# Table of effective electron mass and minimum optical phonon frequency for crystals that contain yttrium

Listed below are 10 crystals that contain yttrium with their effective electron mass and minimum optical phonon frequency. These are calculated values, obtained with PBEsol in VASP.

| crystal | structure | electron mass (mₑ) | min. optical phonon at Γ (cm⁻¹) |
|---|---|---|---|
| YIn2N3 | Immm | 0.094 | 123 |
| YSc2InN4 | C2/m | 0.423 | 117 |
| YbYAl2O6 | P-3m1 | 0.385 | 97 |
| YGa2N3 | P3m1 | 0.159 | 62 |
| Y2CdS4 | spinel | 0.219 | 53 |
| Y2InCu3O6 | C2/m | 0.739 | 27 |
| YAlB2N4 | R3m | 1.636 | -64 |
| YScGaN3 | I4mm | 0.255 | -171 |
| YScO3 | R-3c | 0.653 | -177 |
| YAlN2 | P4/mmm | 0.096 | -309 |

Across these crystals, the effective electron mass and the minimum optical phonon frequency vary without any clear relation to each other. The effective electron mass is largest for YAlB2N4 and smallest for YIn2N3, at 1.636 mₑ and 0.094 mₑ.

I should point out that a negative phonon frequency in the table stands for an imaginary one, and that its presence shows the structure is not stable in the form considered. Please bear in mind that some of these crystals exist only on paper, and calculations of this kind cannot show whether all of them can be made.